The table holds calculated work function and mean nearest-neighbour distance for 8 films that contain iridium. The method was r2SCAN, and the program was the unnamed code.

\begin{tabular}{lrrrr}
\hline
crystal & crystal structure & film & work function (eV) & mean nearest-neighbour distance (Å) \\
\hline
CoNi2IrSi4(010) & – & 12 Å, Ir at the surface & 4.55 & 2.27 \\
AlIr3Si2(100) & – & 8 Å, Al at the surface & 4.57 & 2.41 \\
Mn3Al3Ir2(0001) & – & 8 Å, Al at the surface & 4.67 & 2.45 \\
IrRuSi2(110) & P4/mmm & 6.3 Å & 5.02 & 2.48 \\
TiAlCoIr(110) & – & 8 Å, Ti at the surface & 4.72 & 2.50 \\
Li2Zn5Ga5Cu3Ir5(100) & – & 10 Å, Li at the surface & 4.18 & 2.57 \\
Pt2Rh3Ir(100) & – & 13 Å, Pt at the surface & 5.53 & 2.66 \\
In2Ir(110) & antifluorite & 11.2 Å & 4.38 & 2.71 \\
\hline
\end{tabular}

Is the mean nearest-neighbour distance related to the work function here? The table shows no clear link. The mean nearest-neighbour distance ranges from 2.27 Å for CoNi2IrSi4(010) to 2.71 Å for In2Ir(110).